## Density of states near the Fermi level, band gap and lattice parameter a across a set of crystals with the rock-salt structure

Quantum ESPRESSO 7.5 was used with revPBE+D3(BJ) to calculate density of states near the Fermi level, band gap and lattice parameter a. The calculations cover 6 crystals with the rock-salt structure. The table below gives the results. The mean atomic mass is fixed by the composition. The calculations play no part in it.

| crystal | DOS within 0.2 eV of the Fermi level (states/eV per atom) | band gap (eV) | mean atomic mass (u) | a (Å) |
|---|---|---|---|---|
| CdO | 0.04 | 0.000 | 64.20 | 4.7367 |
| InS | 0.48 | 0.000 | 73.44 | 5.5833 |
| InAs | 0.57 | 0.000 | 94.87 | 5.6551 |
| AuBr | 0.40 | 0.000 | 138.44 | 5.6615 |
| InSe | 0.48 | 0.000 | 96.90 | 5.8074 |
| InSb | 0.63 | 0.000 | 118.29 | 6.0366 |

The mean atomic mass and the lattice parameter a mostly rise together. Where the mean atomic mass is higher, the lattice parameter a is usually larger too. The tendency does not hold for every pair. For AuBr, the mean atomic mass is higher than for InSe (138.44 u and 96.90 u), but the lattice parameter a is smaller (5.6615 Å and 5.8074 Å). Of all crystals in the table, InSb has the largest lattice parameter a, with 6.0366 Å. CdO has the smallest, with 4.7367 Å.